Here are 7 films with (001) faces, each with its ionisation energy, electron affinity and minimum direct gap. The numbers come from calculations with HSE03, run in VASP. The geometries used here were relaxed in advance with r2SCAN.

```
crystal      crystal structure              film  ionisation energy (eV)  electron affinity (eV)  minimum direct gap (eV)
BiVO4(001)              I4_1/a             8.7 Å                     7.9                   4.996                    2.912
AlSiP3(001)               Pnma             9.1 Å                     5.4                   4.784                    0.952
Si(001)                   Ia-3  13.3 Å, H-capped                     4.5                   4.001                    0.478
GaAs(001)                 Pa-3            10.6 Å                     5.0                   3.978                    1.059
NbInO4(001)               P2/c             5.1 Å                     7.8                   3.956                    4.073
InAs(001)                 Pa-3             3.8 Å                     5.6                   3.444                    2.345
YbTe(001)            rock salt            15.6 Å                     5.1                   3.047                    2.027
```

Sorting the crystals by minimum direct gap does not sort them by electron affinity in any recognisable way. The electron affinity is largest for BiVO4(001) (4.996 eV) and smallest for YbTe(001) (3.047 eV).